# Computed maximum zone-centre phonon frequency without LO shift, minimum optical phonon frequency, volume per atom and density of crystals of space group Ima2

Each row holds one of 12 crystals of space group Ima2. The columns give maximum zone-centre phonon frequency without LO shift, minimum optical phonon frequency, volume per atom and density. The values come from calculations with MACE-MPA-0 in MACE.

```
crystal   max. phonon at Γ, no LO shift (cm⁻¹)  min. optical phonon at Γ (cm⁻¹)  volume per atom (Å³)  density (g/cm³)
MgSnAs2                                    293                           -86.37                35.435            3.431
K2MnPI                                     326                            36.47                33.209            2.910
MgSnSb2                                    217                           -94.05                27.810            5.770
Hf2TeS3                                    308                            45.08                25.375            6.334
SnSiO4                                    1047                          -124.08                23.986            2.432
ZrTaSi                                     290                            69.39                17.744            9.366
HfTaSi                                     304                            75.96                17.363           12.354
TiTaSi                                     343                            87.06                15.844            8.975
Ca2In2O5                                   612                           -40.11                14.710            4.889
CoPtB                                      451                            62.72                10.571           13.866
CoPdB                                      417                            57.49                10.340            9.430
FeCoB                                      510                           149.11                 8.792            7.907
```

In most pairs of crystals, the one with the higher minimum optical phonon frequency also has the higher density. The tendency fails for FeCoB and CoPtB. The minimum optical phonon frequency is 149.11 cm⁻¹ for FeCoB and 62.72 cm⁻¹ for CoPtB. The density is 7.907 g/cm³ for FeCoB and 13.866 g/cm³ for CoPtB, so that of FeCoB is lower. The comparison of K2MnPI with MgSnSb2 gives one more exception. The minimum optical phonon frequency is 36.47 cm⁻¹ for K2MnPI and -94.05 cm⁻¹ for MgSnSb2, so K2MnPI has the higher value. The density is 2.910 g/cm³ for K2MnPI and 5.770 g/cm³ for MgSnSb2, which makes it lower for K2MnPI.

In this table, a phonon frequency below zero is an imaginary frequency. The structure in this form is then not stable.